Table of band gap, ionisation energy and electron affinity for films that contain cadmium

Listed here are the band gap, ionisation energy and electron affinity of 6 films that contain cadmium. All values were obtained from PBE calculations run in PySCF.

\begin{tabular}{lrrrrr}
\hline
crystal & crystal structure & film & band gap (eV) & ionisation energy (eV) & electron affinity (eV) \\
\hline
CdSnTeSe(11-20) & R3m & 8.7 Å & 0.8 & 4.7 & 3.95 \\
Cd2TeSe(10-10) & – & 8 Å, Te at the surface & 1.0 & 5.1 & 4.05 \\
Tl2CdSnTe4(100) & I-42m & 13.0 Å & 0.8 & 5.3 & 4.48 \\
CdSe(110) & – & 9 Å, Se at the surface & 1.4 & 5.7 & 4.25 \\
Cd2SeS(110) & – & 9 Å, S at the surface & 1.4 & 5.8 & 4.39 \\
ZnCd2S3(100) & I-4m2 & 8.1 Å & 1.8 & 5.9 & 4.08 \\
\hline
\end{tabular}

In terms of ionisation energy, ZnCd2S3(100) comes out on top with 5.9 eV, and CdSnTeSe(11-20) at the bottom with 4.7 eV. Where a crystal has a larger band gap than another, its ionisation energy is in most cases higher as well. Exceptions exist, such as Cd2TeSe(10-10) compared with Tl2CdSnTe4(100). The band gap of Cd2TeSe(10-10) (1.0 eV) is larger than that of Tl2CdSnTe4(100) (0.8 eV), but its ionisation energy (5.1 eV) is lower than 5.3 eV.